Results for crystals that contain titanium: bulk modulus, mean nearest-neighbour distance and Young's modulus

The calculations used MACE-MPA-0 as implemented in MACE. They were carried out for 6 crystals that contain titanium. The table gives the resulting bulk modulus, mean nearest-neighbour distance and Young's modulus.

```
crystal	bulk modulus (GPa)	mean nearest-neighbour distance (Å)	Young's modulus (GPa)
Ti2TaAl3Co6 (Pmm2)	176	2.495	177
HfTiV2O8 (Pmmm)	206	1.971	224
TiVCo2Si2 (Pmn2_1)	192	2.366	229
TiAl2Mo3C2 (P3m1)	190	2.269	258
ZrTiGe2O8 (Immm)	193	1.950	260
HfTi2NbN4 (Pmm2)	257	2.148	305
```

In most pairs of crystals, the one with the higher bulk modulus has the smaller mean nearest-neighbour distance. Compare HfTi2NbN4 with ZrTiGe2O8. HfTi2NbN4 has the higher bulk modulus of the two, 257 GPa against 193 GPa. Its mean nearest-neighbour distance is still larger, 2.148 Å against 1.950 Å. This pair is an exception. Ti2TaAl3Co6 has the largest mean nearest-neighbour distance of the table, 2.495 Å. ZrTiGe2O8 has the smallest, 1.950 Å.